# Band gap and ionisation energy in films with (001) faces

I ran PBE+D3(BJ) calculations in VASP 6.6.1 on 8 films with (001) faces to get their band gap and ionisation energy. The table gives the results.

| crystal | crystal structure | film | band gap (eV) | ionisation energy (eV) |
|---|---|---|---|---|
| KNa2I3(001) | – | 10 Å, Na at the surface | 3.5 | 6.138 |
| SrS(001) | – | 9 Å, Sr at the surface | 2.5 | 4.470 |
| SrPb2S3(001) | – | 9 Å, Pb at the surface | 1.1 | 4.351 |
| MgO(001) | rock salt | 6.3 Å | 3.5 | 5.244 |
| Rb2KI3(001) | – | 10 Å, Rb at the surface | 4.0 | 5.393 |
| Cs2KI3(001) | – | 10 Å, Cs at the surface | 3.5 | 4.474 |
| GeO2(001) | rutile | 7.3 Å | 0.5 | 7.014 |
| KI(001) | – | 10 Å, K at the surface | 4.0 | 5.678 |

I see no clear relation between the ionisation energy and the band gap in this table. For the 4 entries that contain potassium, the mean band gap comes to 3.8 eV, compared with 1.9 eV for all others.